# Crystals of space group I-4m2 that contain arsenic, with calculated minimum direct gaps

This table gives the minimum direct gaps of 15 crystals of space group I-4m2 that contain arsenic. The values come from HSE06 calculations run in VASP. The crystal structures had been relaxed with r2SCAN before these calculations. The column with the mean atomic mass comes from the formula alone.

| crystal | minimum direct gap (eV) | mean atomic mass (u) |
|---|---|---|
| Al2BAsP2 | 1.6 | 33.6 |
| AlGa2AsP2 | 2.3 | 50.5 |
| Al2GaAs2P | 2.2 | 50.8 |
| Al2InAs2N | 0.3 | 55.4 |
| B3Sb2As | 1.4 | 58.5 |
| Al3SbAs2 | 1.9 | 58.8 |
| In2BAsP2 | 0.7 | 62.9 |
| Al3Sb2As | 1.7 | 66.6 |
| Ga2AgAsSe2 | 0.9 | 80.0 |
| Ga3SbAs2 | 0.9 | 80.1 |
| In2CuAsSe2 | 0.5 | 87.7 |
| Ga3Sb2As | 0.7 | 87.9 |
| In3SbAs2 | 0.2 | 102.7 |
| In2CuAsTe2 | 0.6 | 103.9 |
| In3Sb2As | 0.2 | 110.5 |

The minimum direct gap and the mean atomic mass tend to move in opposite directions. Where the minimum direct gap is larger, the mean atomic mass is mostly lower. Against the trend, the mean atomic mass of Ga3SbAs2 is higher than that of Al2InAs2N, at 80.1 u against 55.4 u. This holds although the minimum direct gap of Ga3SbAs2 is larger, at 0.9 eV against 0.3 eV. Consider the series B3Sb2As 1.4 eV, Al3Sb2As 1.7 eV, Ga3Sb2As 0.7 eV, In3Sb2As 0.2 eV. One element moves down its group, but the minimum direct gap shows no steady trend. The 6 crystals that contain indium have a mean minimum direct gap of 0.4 eV. The other crystals have a mean of 1.5 eV.